## Comparison of Debye temperature and density across crystals that contain cadmium

This page collects the Debye temperature and density of 7 crystals that contain cadmium, as calculated with MACE-MPA-0+D3(BJ) in MACE. The mean atomic mass depends only on the formula, so it is not an outcome of the calculations.

```
crystal,structure,elastic Debye temperature (K),density (g/cm³),mean atomic mass (u)
CdTe,zinc blende,139.7,5.68,120.00
CdCu2GeTe4,I-4,166.9,6.00,102.82
MgCdGe2P4,I-4,294.1,3.84,50.73
Zn3CdO4,R3m,323.5,5.88,46.57
Mg2ZnCdO4,Amm2,334.7,4.42,36.30
MgZn4CdO6,Cm,364.9,5.36,41.19
MgGa2In2CdO8,Pm,396.6,6.03,45.27
```

In this set, CdTe has the lowest Debye temperature, at 139.7 K, and MgGa2In2CdO8 the highest Debye temperature, at 396.6 K. There is a general tendency here: where the mean atomic mass is higher, the Debye temperature is usually lower. Comparing MgGa2In2CdO8 and Mg2ZnCdO4 shows an exception. The mean atomic mass is higher for MgGa2In2CdO8 (45.27 u) than for Mg2ZnCdO4 (36.30 u). The Debye temperature, however, is higher for MgGa2In2CdO8 (396.6 K) than for Mg2ZnCdO4 (334.7 K). Taking only the 4 crystals that contain oxygen, the mean Debye temperature is 354.9 K. For the others it is 200.2 K.